## Computed density, mean nearest-neighbour distance and elastic constant C33 of selected crystals of space group R-3m

For 6 crystals of space group R-3m, the density, mean nearest-neighbour distance and elastic constant C33 were calculated in UPET 0.3.1 with PET-OMat-S. The results are tabulated here.

```
crystal     density (g/cm³)  mean nearest-neighbour distance (Å)  C33 (GPa)
Y2AlAg5                7.57                                2.930     103.81
CrFeIr4Ge2            14.71                                2.548     191.50
GaIn4Sb4As             6.74                                2.943      66.67
Zr2Hf3N5              11.05                                2.266     382.48
Co3Pd3Sn2             10.12                                2.591     208.24
Ti2PN                  4.69                                2.241     313.43
```

Range of the elastic constant C33: from 66.67 GPa for GaIn4Sb4As to 382.48 GPa for Zr2Hf3N5. A higher elastic constant C33 mostly goes with a smaller mean nearest-neighbour distance in this table. One case against the trend: for Zr2Hf3N5 the elastic constant C33 is 382.48 GPa and the mean nearest-neighbour distance is 2.266 Å, for Ti2PN the elastic constant C33 is 313.43 GPa and the mean nearest-neighbour distance is 2.241 Å. The higher elastic constant C33 here comes with the larger mean nearest-neighbour distance.